The numbers below are calculated, not measured. They give volume per atom and band gap for 9 crystals that contain cadmium, from PBEsol runs in the unnamed code.

\begin{tabular}{lrr}
\hline
crystal & volume per atom (Å³) & band gap (eV) \\
\hline
Sr2CdWO6 (I4/m) & 13.5 & 3.111 \\
Cd4SiGeO8 (I-4) & 14.0 & 1.357 \\
Zn5CdO6 (R32) & 11.9 & 0.538 \\
CdSnP2 (I-42d) & 25.1 & 0.356 \\
Cd4HgTe5 (I-4) & 34.2 & 0.347 \\
CdCu2SiSe4 (Aem2) & 22.2 & 0.000 \\
CdAu2PbTeS3 (Cm) & 26.5 & 0.000 \\
CdSiBi2 (I-42d) & 33.0 & 0.000 \\
ZnCdSi2Bi4 (I-4) & 31.6 & 0.000 \\
\hline
\end{tabular}

Band gap and volume per atom tend to go opposite ways. Where the band gap is larger, the volume per atom is usually smaller. Cd4HgTe5 and CdCu2SiSe4 go against this. Cd4HgTe5 has the larger band gap of the two (0.347 eV against 0.000 eV), but its volume per atom is larger: 34.2 Å³ against 22.2 Å³. Cd4HgTe5 has the largest volume per atom, at 34.2 Å³. Zn5CdO6 has the smallest, at 11.9 Å³.